**Table of ionisation energy, minimum direct gap and electron affinity for films that contain fluorine**

We consider 8 films that contain fluorine. Their ionisation energy, minimum direct gap and electron affinity were computed in the unnamed code at the HSE06 level and are listed below. The geometries were not relaxed with the same method. They had been relaxed with PBEsol in advance.

<table>
<tr><th>crystal</th><th>crystal structure</th><th>film</th><th>ionisation energy (eV)</th><th>minimum direct gap (eV)</th><th>electron affinity (eV)</th></tr>
<tr><td>Sr2NF(001)</td><td>–</td><td>13 Å, F at the surface</td><td>2.90</td><td>1.7</td><td>1.2</td></tr>
<tr><td>Sr10H2N5F3(001)</td><td>–</td><td>13 Å, H at the surface</td><td>3.01</td><td>1.9</td><td>1.1</td></tr>
<tr><td>Sr10N5Cl2F3(001)</td><td>–</td><td>13 Å, Cl at the surface</td><td>3.64</td><td>2.2</td><td>1.4</td></tr>
<tr><td>Sr10Br2N5F3(001)</td><td>–</td><td>13 Å, Br at the surface</td><td>4.29</td><td>2.1</td><td>2.2</td></tr>
<tr><td>PbClF(100)</td><td>P4/nmm</td><td>10.2 Å</td><td>7.01</td><td>4.7</td><td>2.4</td></tr>
<tr><td>Ge3F(111)</td><td>–</td><td>10 Å, H-capped, F at the surface</td><td>7.67</td><td>0.9</td><td>6.7</td></tr>
<tr><td>ZnSnF6(10-10)</td><td>R-3</td><td>6.0 Å</td><td>10.22</td><td>4.7</td><td>5.6</td></tr>
<tr><td>BaNiF6(11-20)</td><td>–</td><td>11 Å, F at the surface</td><td>10.54</td><td>3.7</td><td>6.9</td></tr>
</table>

Crystals with a higher ionisation energy tend to have a larger electron affinity as well. The rule is not strict. Compare Sr10H2N5F3(001) and Sr2NF(001). The ionisation energy of Sr10H2N5F3(001) is higher, at 3.01 eV against 2.90 eV. Yet its electron affinity is smaller: 1.1 eV against 1.2 eV. Among these crystals, the electron affinity of BaNiF6(11-20) is largest, namely 6.9 eV. That of Sr10H2N5F3(001) is smallest, namely 1.1 eV.